## Table of density, volume per atom and band gap for crystals that contain lithium

We calculate the density, volume per atom and band gap of 8 crystals that contain lithium. We use LDA and run the calculations in the unnamed plane-wave code. The table below shows the results. We list the mean atomic mass for comparison. It comes from the formula, not from the calculations.

<table>
<tr><th>crystal</th><th>density (g/cm³)</th><th>volume per atom (Å³)</th><th>band gap (eV)</th><th>mean atomic mass (u)</th></tr>
<tr><td>Li2Au (I4/mcm)</td><td>7.0</td><td>16.7</td><td>0.0</td><td>70</td></tr>
<tr><td>LiGaO2 (P6_3/mmc)</td><td>4.3</td><td>10.4</td><td>2.9</td><td>27</td></tr>
<tr><td>LiAuSb (half-Heusler)</td><td>8.8</td><td>20.5</td><td>0.0</td><td>109</td></tr>
<tr><td>LiInO2 (P6_3/mmc)</td><td>4.9</td><td>13.0</td><td>1.9</td><td>38</td></tr>
<tr><td>LiTi2O4 (spinel)</td><td>3.9</td><td>10.1</td><td>0.0</td><td>24</td></tr>
<tr><td>Li3Sb (P6_3/mmc)</td><td>3.2</td><td>18.3</td><td>0.3</td><td>36</td></tr>
<tr><td>LiAg2 (P2/m)</td><td>8.2</td><td>15.0</td><td>0.0</td><td>74</td></tr>
<tr><td>LiAlO2 (P6_3/mmc)</td><td>2.9</td><td>9.5</td><td>4.1</td><td>16</td></tr>
</table>

The series LiAlO2 4.1 eV, LiGaO2 2.9 eV, LiInO2 1.9 eV changes one element down a group. The band gap shrinks at every step. The table shows a trend. The density is usually lower in crystals whose band gap is larger. Li3Sb has a band gap of 0.3 eV and a density of 3.2 g/cm³. LiGaO2 has a larger band gap, 2.9 eV. Its density, 4.3 g/cm³, is nonetheless higher. This pair goes against the trend. The mean band gap is 2.2 eV for the 4 crystals that contain oxygen and 0.1 eV for all others.